The distance to the site's neighbours, change in volume per atom and substitution energy of arsenic-doped crystals

In this section we look at 11 arsenic-doped crystals, whose distance to the site's neighbours, change in volume per atom and substitution energy were calculated with PET-MAD-S 1.6 in UPET and are given in the table below.

| crystal | crystal structure | defect | mean distance to neighbours (Å) | change in volume (%) | substitution energy (eV) |
|---|---|---|---|---|---|
| Ni3Pb2S2 | R-3m | As-doped, cell of 28 atoms | 2.7120 | -1.463 | 0.7 |
| Ag5HgSn2 | Pm | As-doped, cell of 32 atoms | 3.0187 | -0.774 | 0.4 |
| SrPd2Ge2 | I4/mmm | As-doped, cell of 25 atoms | 2.5912 | -0.030 | -0.4 |
| Si2GeSn | P3m1 | As-doped, cell of 32 atoms | 2.5840 | 0.105 | -0.2 |
| PdIrGe | P-62m | As-doped, cell of 27 atoms | 2.6561 | 0.144 | 0.0 |
| Si3Ge2 | C2/m | As-doped, cell of 30 atoms | 2.4764 | 0.610 | 0.3 |
| CoSi2 | fluorite | As-doped, cell of 24 atoms | 2.3140 | 1.069 | 0.5 |
| ZnS | R3m | As-doped, cell of 30 atoms | 2.3671 | 1.203 | 2.6 |
| HfPtSi2 | Pmn2_1 | As-doped, cell of 32 atoms | 2.8675 | 2.788 | 0.9 |
| NbN | NiAs type | As-doped, cell of 36 atoms | 2.4113 | 3.630 | 5.0 |
| InN | zinc blende | As-doped, cell of 32 atoms | 2.4901 | 3.888 | 0.9 |

The change in volume per atom ranges from -1.463 % for As-doped Ni3Pb2S2 up to 3.888 % for As-doped InN. We can see a general tendency here: where the change in volume per atom is larger, the substitution energy is mostly higher as well. Looking closely, As-doped PdIrGe and As-doped Ni3Pb2S2 do not fit the pattern. The change in volume per atom is 0.144 % for As-doped PdIrGe and -1.463 % for As-doped Ni3Pb2S2, while the substitution energy is 0.0 eV for As-doped PdIrGe and 0.7 eV for As-doped Ni3Pb2S2, so the substitution energy of As-doped PdIrGe is lower. The defect energies are for neutral defects, with atoms exchanged with the pure elements.